Germanium vacancies: outward shift of the neighbours and maximum gap near the Fermi level

This table gives outward shift of the neighbours and maximum gap near the Fermi level for 8 germanium vacancies. They were computed in the unnamed code at the PBE level.

```
crystal     crystal structure                                       defect  mean outward shift of neighbours (Å)  max. gap near the Fermi level (eV)
Ge4Se7S                    C2  Ge vacancy (next to 4 Se), cell of 35 atoms                                −0.631                               1.401
In2Ge2O7                Fd-3m                 Ge vacancy, cell of 43 atoms                                 0.230                               0.766
Si3Ge3N8                   Pm   Ge vacancy (site 2 of 3), cell of 41 atoms                                 0.044                               2.368
Mg2SiGeO6                  R3                 Ge vacancy, cell of 39 atoms                                 0.204                               3.566
ZnCdGeSnO6                 R3                 Ge vacancy, cell of 39 atoms                                 0.544                               0.937
TlGeI3                   Cmcm                 Ge vacancy, cell of 29 atoms                                 0.164                               0.855
GeSnS4                      –          Ge vacancy, sheet, cell of 23 atoms                                −0.152                               0.681
SiGe4SnN8                 R3m   Ge vacancy (4-fold site), cell of 27 atoms                                 0.138                               0.677
```

At 3.566 eV, the maximum gap near the Fermi level of the Ge vacancy in Mg2SiGeO6 is the largest in the table. The smallest is that of the Ge vacancy in SiGe4SnN8, at 0.677 eV. Here the maximum gap near the Fermi level shows no consistent relation to the outward shift of the neighbours. Splitting the table gives a mean maximum gap near the Fermi level of 2.204 eV for the 3 crystals that contain silicon and 0.928 eV for all others.